This section reports the maximum zone-centre phonon frequency without LO shift, volume per atom, bulk modulus and elastic constant C44 of 9 crystals that contain tungsten. The values were computed at the PET-OMat-S level using UPET.

\begin{tabular}{lrrrr}
\hline
crystal & max. phonon at Γ, no LO shift (cm⁻¹) & volume per atom (Å³) & bulk modulus (GPa) & C44 (GPa) \\
\hline
NbW3CN3 (P3m1) & 708.58 & 10.6 & 344 & 117.46 \\
Ta2W3MoN6 (P3m1) & 692.79 & 12.3 & 264 & 40.98 \\
NbAlWC (P-3m1) & 637.82 & 14.2 & 182 & 122.37 \\
CrWN (P4/nmm) & 548.33 & 10.7 & 309 & 103.51 \\
W6Si2Ge (P-62m) & 367.05 & 15.1 & 247 & 97.08 \\
TaWMoAs3 (R3) & 265.44 & 16.8 & 184 & 159.61 \\
CuPtW6 (Pm-3) & 245.94 & 15.6 & 269 & 52.27 \\
CoW15 (Pm-3m) & 214.39 & 15.9 & 281 & 132.91 \\
PdPtW6 (P4/mmm) & 191.74 & 15.9 & 256 & 168.09 \\
\hline
\end{tabular}

The volume per atom ranges from 10.6 Å³ for NbW3CN3 to 16.8 Å³ for TaWMoAs3. Crystals with a higher maximum zone-centre phonon frequency without LO shift tend to have a smaller volume per atom.

The tendency does not hold for TaWMoAs3 and CoW15: TaWMoAs3 has the higher maximum zone-centre phonon frequency without LO shift, 265.44 cm⁻¹ against 214.39 cm⁻¹, but a larger volume per atom, 16.8 Å³ against 15.9 Å³. A mean volume per atom of 11.2 Å³ is found for the 3 crystals that contain nitrogen. The rest of the table gives a mean of 15.6 Å³.